Crystals of space group F-43m that contain tungsten: calculated lattice parameter a, density of states near the Fermi level and density

For 7 crystals of space group F-43m that contain tungsten, the table gives the lattice parameter a, density of states near the Fermi level and density as we calculate them with PBE, using SIESTA 5.4.2. Unlike the other columns, the mean atomic mass follows directly from the formula.

```
crystal  a (Å)  DOS within 0.2 eV of the Fermi level (states/eV per atom)  density (g/cm³)  mean atomic mass (u)
ZrHfW4   7.648                                                        0.4             14.9                 167.5
TaNb2W   6.548                                                        1.1             13.0                 137.7
TaWMo2   6.408                                                        0.4             14.1                 139.2
TaRuWMo  6.344                                                        0.8             14.6                 140.5
NbNiWMo  6.263                                                        1.2             11.7                 107.8
TiNiWMo  6.189                                                        1.3             10.8                  96.6
AlNiWMo  6.141                                                        0.8             10.5                  91.4
```

The lattice parameter a is largest for ZrHfW4, at 7.648 Å, and smallest for AlNiWMo, at 6.141 Å. Sorting the rows by lattice parameter a shows that the mean atomic mass mostly grows along with it, so a larger lattice parameter a tends to mean a higher mean atomic mass. TaNb2W and TaRuWMo go against this tendency. The lattice parameter a of TaNb2W is larger (6.548 Å against 6.344 Å), yet its mean atomic mass is lower (137.7 u against 140.5 u).

With PBE, volumes usually come out slightly too large and densities slightly too low.